The table lists 20 crystals that contain oxygen with their Debye temperature and longitudinal speed of sound. All values were calculated with PBEsol in VASP 6.6.1.

| crystal | structure | elastic Debye temperature (K) | longitudinal speed of sound (km/s) |
|---|---|---|---|
| Li2TiO3 | Immm | 841.29 | 8.592 |
| Mg3NiO4 | Pm-3m | 805.60 | 8.628 |
| Sr2SiGeO6 | Pmma | 733.94 | 8.066 |
| Ti2GeSnO8 | P-1 | 673.36 | 8.162 |
| Zr3GeO8 | P-43m | 602.49 | 7.705 |
| MgZrTiO5 | Cmc2_1 | 574.07 | 7.730 |
| SnO2 | Pa-3 | 557.75 | 6.865 |
| AlInO3 | R-3c | 538.99 | 6.867 |
| YTaSiGeO8 | I-4 | 533.10 | 6.958 |
| LuScGa2O6 | P-3m1 | 524.83 | 6.744 |
| YTaO4 | P2_1 | 487.28 | 6.018 |
| ScZnInO4 | R3m | 449.61 | 6.506 |
| Si2GeO6 | C2 | 448.09 | 5.008 |
| Ba2ZrPbO6 | P4/mmm | 446.75 | 5.840 |
| ScAl2Ag3O6 | C2/m | 440.37 | 6.141 |
| CaTaNO2 | P4mm | 424.27 | 5.585 |
| MoO2 | Fd-3m | 337.84 | 4.881 |
| K2NiO2 | I4/mmm | 290.69 | 4.296 |
| SnSiO4 | C222_1 | 266.56 | 2.918 |
| SnPbSb2Cl2O4 | Amm2 | 259.59 | 3.803 |

In general, a higher longitudinal speed of sound goes with a higher Debye temperature. YTaSiGeO8 and SnO2 break the tendency. With 6.958 km/s, YTaSiGeO8 has a higher longitudinal speed of sound than SnO2, which has 6.865 km/s. Yet the Debye temperature of YTaSiGeO8, 533.10 K, is lower than that of SnO2, 557.75 K. At the top of the range in longitudinal speed of sound is Mg3NiO4, with 8.628 km/s. At the bottom is SnSiO4, with 2.918 km/s.